Aluminium-doped crystals that contain tin: distance to the site's neighbours and change in volume per atom

15 aluminium-doped crystals that contain tin, each with its distance to the site's neighbours and change in volume per atom. The numbers come from my PET-MAD-S 1.6 calculations in UPET.

| crystal | crystal structure | defect | mean distance to neighbours (Å) | change in volume (%) |
|---|---|---|---|---|
| SnS2 | Fd-3m | Al-doped, cell of 24 atoms | 2.457 | -2.2 |
| Cu2HgSnS4 | I-42m | Al-doped, cell of 32 atoms | 2.273 | -1.9 |
| BeSnAs2 | R3m | Al-doped, cell of 28 atoms | 2.447 | -1.8 |
| SiGe4Sn3 | Cm | Al-doped, cell of 32 atoms | 2.528 | -1.6 |
| SiGe3Sn2 | P3m1 | Al-doped, cell of 36 atoms | 2.505 | -1.5 |
| Ge4Sn3Te6Se | Cm | Al-doped, cell of 42 atoms | 2.946 | -1.1 |
| SnPbSeS | R3m | Al-doped, cell of 28 atoms | 2.585 | -1.1 |
| Si7Sn | Pmm2 | Al-doped, cell of 32 atoms | 2.441 | -0.9 |
| Hf2SnC | P6_3/mmc | Al-doped, cell of 32 atoms | 3.179 | -0.8 |
| SiSn | Cm | Al-doped, cell of 32 atoms | 2.624 | 0.4 |
| Si5GeSn2 | P3m1 | Al-doped, cell of 32 atoms | 2.456 | 0.5 |
| Si4Ge5Sn | I-4m2 | Al-doped, cell of 30 atoms | 2.464 | 0.6 |
| Si3Ge5Sn2 | I-4m2 | Al-doped, cell of 30 atoms | 2.483 | 0.7 |
| Si12Ge3Sn | Cm | Al-doped, cell of 48 atoms | 2.435 | 0.7 |
| Si14GeSn | P-42m | Al-doped, cell of 32 atoms | 2.432 | 1.0 |

In this table the distance to the site's neighbours does not follow the change in volume per atom in any clear way. The change in volume per atom ranges from -2.2 % for Al-doped SnS2 to 1.0 % for Al-doped Si14GeSn.